Table of elastic constant C13, elastic constant C33 and density for crystals that contain bismuth

This table reports the elastic constant C13, elastic constant C33 and density of 10 crystals that contain bismuth, calculated with MACE-MPA-0 using MACE. No calculation is involved in the mean atomic mass, which follows from the composition given by the formula.

| crystal | C13 (GPa) | C33 (GPa) | mean atomic mass (u) | density (g/cm³) |
|---|---|---|---|---|
| LaBiO3 (P-3m1) | 81.35 | 146 | 79.18 | 8.140 |
| Ce2AlBiO6 (P4/mmm) | 75.10 | 261 | 61.22 | 7.276 |
| Na2TaBiO6 (P4/mmm) | 44.09 | 337 | 53.19 | 6.468 |
| LaAlBi2O6 (R3) | 38.87 | 114 | 67.98 | 7.638 |
| AlInBiP (R3m) | 36.98 | 80 | 95.44 | 5.365 |
| AlBiAsP (P3m1) | 35.64 | 61 | 85.46 | 5.269 |
| GaBiSbAs (R3m) | 32.88 | 42 | 118.85 | 7.667 |
| LiBiO2 (R-3m) | 27.62 | 92 | 61.98 | 7.375 |
| Si2Bi2O (I4/mmm) | 26.74 | 34 | 98.03 | 5.054 |
| InTlBi2 (P4/mmm) | 22.78 | 39 | 184.29 | 9.845 |

- Crystals with a higher elastic constant C33 tend to have a lower mean atomic mass.
- This does not hold for LaBiO3 compared with LiBiO2. With a higher elastic constant C33, 146 GPa versus 92 GPa, LaBiO3 nonetheless has a higher mean atomic mass, 79.18 u versus 61.98 u.
- Among these crystals, Na2TaBiO6 has the highest elastic constant C33, 337 GPa, and Si2Bi2O the lowest elastic constant C33, 34 GPa.
- Averaged over the 6 entries that contain oxygen, the elastic constant C33 is 164 GPa, whereas the remaining crystals average 56 GPa.